For each of 9 point defects in crystals that contain copper, the table records the density of states near the Fermi level, change in volume per atom and distance to the site's neighbours as calculated with HSE06 in the unnamed code.

```
crystal     crystal structure                      defect  DOS within 0.4 eV of the Fermi level (states/eV per atom)  change in volume (%)  mean distance to neighbours (Å)
Al2Cu                  I4/mcm                    3.12% Ni                                                        0.3                -1.104                           2.8721
Ti2Cu                  I4/mmm                    11.1% Ni                                                        0.4                -0.673                           2.7600
CuSn                NiAs type  Sb-doped, cell of 32 atoms                                                        0.3                 0.178                           2.6990
TiAlCu2               Heusler  Cd-doped, cell of 32 atoms                                                        0.3                 1.101                           2.6715
CuPd                CsCl type  Ag-doped, cell of 32 atoms                                                        0.2                 0.390                           2.6319
Nb2Al3Cu             P6_3/mmc                    16.7% Pd                                                        0.2                 0.562                           2.5066
Cu2GeSe3                 Imm2  Ga-doped, cell of 30 atoms                                                        0.2                -0.272                           2.4405
BeCu2GeSe4              I-42m   P-doped, cell of 32 atoms                                                        0.2                -1.011                           2.2355
Ca2CuO3                  Immm   S-doped, cell of 30 atoms                                                        0.1                 6.890                           2.1870
```

The distance to the site's neighbours is largest for Al2Cu with 3.12% Ni and smallest for S-doped Ca2CuO3, the two values being 2.8721 Å and 2.1870 Å. A larger distance to the site's neighbours generally goes with a higher density of states near the Fermi level in this table, with some exceptions. One exception is Al2Cu with 3.12% Ni: its distance to the site's neighbours of 2.8721 Å is larger than the 2.7600 Å of Ti2Cu with 11.1% Ni, but its density of states near the Fermi level, 0.3 states/eV per atom, is lower than that of Ti2Cu with 11.1% Ni, 0.4 states/eV per atom.